This screening covered 14 crystals of four elements. Their density, mean nearest-neighbour distance and formation energy were computed with MACE-MPA-0 in MACE 0.3.16 and are collected in the table. Mean atomic masses were not computed in this study but derived from the formulas.

```
crystal               density (g/cm³)  mean atomic mass (u)  mean nearest-neighbour distance (Å)  formation energy (eV/atom)
KYMgH6 (P3m1)                    2.69                    18                                2.033                      −0.306
ZrSiGe2S8 (Immm)                 3.49                    43                                2.348                      −0.376
CaZnAsI (Pmm2)                   3.66                    77                                2.679                      −0.790
Ga2In3As3P2 (R3m)                4.91                    77                                2.520                      −0.273
SrLi2Nb2Se7 (I4/mmm)             5.02                    70                                2.622                      −0.908
Ag6SbPS6 (R3)                    5.15                    71                                2.363                      −0.119
MgTaNbO6 (P-42_1m)               6.14                    44                                2.008                      −2.914
LaYCO (R3m)                      6.19                    64                                2.534                      −1.686
Zr2HfSiO8 (Amm2)                 6.41                    43                                1.932                      −3.172
La2HfS2N2 (P-6m2)                6.42                    78                                2.492                      −1.445
ZrHf2SiO8 (C222)                 6.48                    50                                1.931                      −3.341
CoIrRuSi6 (I4mm)                 6.62                    58                                2.382                      −0.420
CdHg4Te4Se (R-3m)                8.77                   150                                3.020                      −0.094
AlNiPdBi (Pmn2_1)                9.55                   100                                2.577                      −0.360
```

CdHg4Te4Se has the largest mean nearest-neighbour distance in the set, at 3.020 Å, while the smallest mean nearest-neighbour distance belongs to ZrHf2SiO8, at 1.931 Å. There is a general trend for the mean atomic mass and the mean nearest-neighbour distance to rise together, although it does not hold for every crystal. The trend has exceptions. La2HfS2N2 has a higher mean atomic mass than SrLi2Nb2Se7 (78 u against 70 u), yet its mean nearest-neighbour distance, 2.492 Å, is smaller than that of SrLi2Nb2Se7, 2.622 Å. The same kind of exception appears for ZrHf2SiO8 and KYMgH6. With 50 u, ZrHf2SiO8 has a higher mean atomic mass than KYMgH6, which has 18 u. Even so, the mean nearest-neighbour distance of ZrHf2SiO8 (1.931 Å) is smaller than that of KYMgH6 (2.033 Å).